Density, lattice parameter c, volume per atom and bulk modulus for a set of crystals of space group Imma that contain silicon

Given: the density, lattice parameter c, volume per atom and bulk modulus of 8 crystals of space group Imma that contain silicon, as calculated with MACE-MPA-0 in MACE.

| crystal | density (g/cm³) | c (Å) | volume per atom (Å³) | bulk modulus (GPa) |
|---|---|---|---|---|
| Sr3SiS | 3.116 | 7.702 | 34.43 | 29 |
| Sr3SiO | 3.985 | 7.121 | 25.58 | 50 |
| MgZnSiS4 | 3.072 | 10.492 | 18.99 | 78 |
| MgSi2O4 | 3.136 | 8.063 | 10.93 | 98 |
| FeCoSi4 | 4.835 | 7.628 | 13.00 | 165 |
| Zr2SiN4 | 5.272 | 8.901 | 11.99 | 182 |
| Hf2SiN4 | 8.985 | 8.659 | 11.65 | 207 |
| W2Si3Ge | 10.422 | 7.958 | 13.93 | 276 |

At 276 GPa, the bulk modulus of W2Si3Ge is the highest. At 29 GPa, that of Sr3SiS is the lowest. As a tendency, the bulk modulus is higher where the density is higher. Sr3SiS and MgZnSiS4 go against it. Although the density of Sr3SiS (3.116 g/cm³) is higher than that of MgZnSiS4 (3.072 g/cm³), its bulk modulus (29 GPa) is lower than the 78 GPa of MgZnSiS4.